The densities shown here for 11 crystals of space group Cmmm that contain cobalt come from PBE calculations run in CP2K. The mean atomic mass column comes straight from the chemical formula, not from the calculations.

```
crystal     mean atomic mass (u)  density (g/cm³)
CaMgAl8Co2                 33.18              3.1
CaZnAl8Co2                 36.60              3.5
CaAl8InCo2                 40.72              3.7
CaAl8CdCo2                 40.52              3.7
Co2NiSi6                   38.34              4.9
Al2CoNi                    42.90              6.0
CoPtRuSi6                  58.18              6.5
ZrHfCo4Si4                 61.78              7.7
Zr2InCoNi                  82.98              8.0
FeCo                       57.39              8.3
HfTiCo4Ge4                 75.26              8.7
```

On the whole, a higher density goes along with a higher mean atomic mass in this table. FeCo and ZrHfCo4Si4 go against the trend. With 8.3 g/cm³ against 7.7 g/cm³, FeCo has the higher density, yet its mean atomic mass of 57.39 u is lower than the 61.78 u of ZrHfCo4Si4. Although its atoms are heavier, ZrHfCo4Si4 is less dense than FeCo. This comes down to volume per atom, which is 13.40 Å³ for ZrHfCo4Si4 and 11.49 Å³ for FeCo. Density is mean atomic mass over volume per atom, and here the difference in volume outweighs the difference in mass. The mean density is 3.5 g/cm³ across the 4 crystals that contain calcium, compared with 7.2 g/cm³ across the others.